### Table of crystals that contain oxygen with band gaps

Below are 15 crystals that contain oxygen. Their band gaps were calculated with PBE. The program was CP2K. These calculations start from structures relaxed with PBEsol. Unlike the other values, the mean atomic mass is fixed by the formula.

\begin{tabular}{lrrr}
\hline
crystal & structure & band gap (eV) & mean atomic mass (u) \\
\hline
AlFe2BiO6 & C2/m & 0.000 & 44 \\
TaCoSn2O6 & Fm-3m & 0.737 & 57 \\
Zn2AlGa3O8 & R-3m & 2.849 & 35 \\
Ba4Ta2O9 & P6\_3/m & 4.155 & 70 \\
K3Cr2AgO8 & P-3m1 & 2.123 & 33 \\
CeZr3O8 & Pm-3m & 2.268 & 45 \\
NbGaO4 & I-4m2 & 1.788 & 38 \\
AlHO2 & Pa-3 & 5.496 & 15 \\
Ni3O4 & Fd-3m & 0.000 & 34 \\
Ce3ZrO8 & Pm-3m & 1.988 & 53 \\
La2ScAlO6 & I4/m & 3.432 & 45 \\
Hf2SiGeO8 & Pmmm & 1.571 & 49 \\
Hf4W2SiGeO16 & P-4m2 & 0.000 & 60 \\
La3YO6 & P3m1 & 3.931 & 60 \\
Zr2HfTiO8 & I-4 & 3.379 & 45 \\
\hline
\end{tabular}

In this table the mean atomic mass and the band gap show no clear relation.